Crystals that contain iron: maximum instantaneous d-shell moment and maximum lasting d-shell moment

The 6 crystals that contain iron in the table come with their maximum instantaneous d-shell moment and maximum lasting d-shell moment. These are PBEsol+DMFT results from w2dynamics. All calculations start from structures relaxed with HSE06. The DMFT results are for the paramagnetic state at 600 K. The mean atomic mass follows directly from each formula.

| crystal | structure | max. instantaneous moment of a d shell (μB) | mean atomic mass (u) | max. lasting moment of a d shell (μB) |
|---|---|---|---|---|
| FeSi | P2_13 | 1.61 | 42 | 0.266 |
| NaFeAs2O6 | R3 | 4.72 | 32 | 4.693 |
| NaFeSb2O6 | R3 | 4.74 | 42 | 4.708 |
| BiFeO3 | R3c | 4.71 | 63 | 4.687 |
| La2InFeO6 | R-3 | 4.72 | 54 | 4.687 |
| NaFeBi2O6 | R3 | 4.73 | 59 | 4.704 |

Of all entries, NaFeSb2O6 has the largest maximum instantaneous d-shell moment, 4.74 μB. FeSi has the smallest one, 1.61 μB. The maximum lasting d-shell moment tends to follow the maximum instantaneous d-shell moment. Higher values of one mostly come with higher values of the other. Averaged over the 3 crystals that contain sodium, the maximum instantaneous d-shell moment is 4.73 μB. For the rest it is 3.68 μB. The series NaFeAs2O6 4.72 μB, NaFeSb2O6 4.74 μB, NaFeBi2O6 4.73 μB changes one element down a group. The maximum instantaneous d-shell moment rises at some steps and falls at others.

Not every crystal here is known to be makeable. Calculations like these cannot settle that. Some exist only on paper.